For 11 crystals of space group P2 I computed the volume per atom and band gap with r2SCAN. The calculations were carried out in VASP 6.6.1, and the table summarizes the results.

```
crystal,volume per atom (Å³),band gap (eV)
ZrHfNb2O8,12.11,0.0
LuScNb2O8,12.03,4.0
NbSiO4,17.30,0.0
AlCuMo2S8,17.61,0.0
ZrTaWSi6,14.68,0.0
ZrTiMoSi6,14.59,0.0
AlCuMo2Se8,20.48,0.0
LuYTa2O8,12.13,4.5
Si3GeO8,8.02,5.1
ZrTiV4Si12,13.44,0.0
AlCuMo2O8,10.28,0.6
```

- In this set, the volume per atom is largest for AlCuMo2Se8 and smallest for Si3GeO8, at 20.48 Å³ and 8.02 Å³ respectively.
- Crystals with a larger band gap tend to have a smaller volume per atom, although the trend is not strict.
- This does not hold for LuYTa2O8 and AlCuMo2O8. Although LuYTa2O8 has the larger band gap (4.5 eV against 0.6 eV), its volume per atom (12.13 Å³) is larger than that of AlCuMo2O8 (10.28 Å³).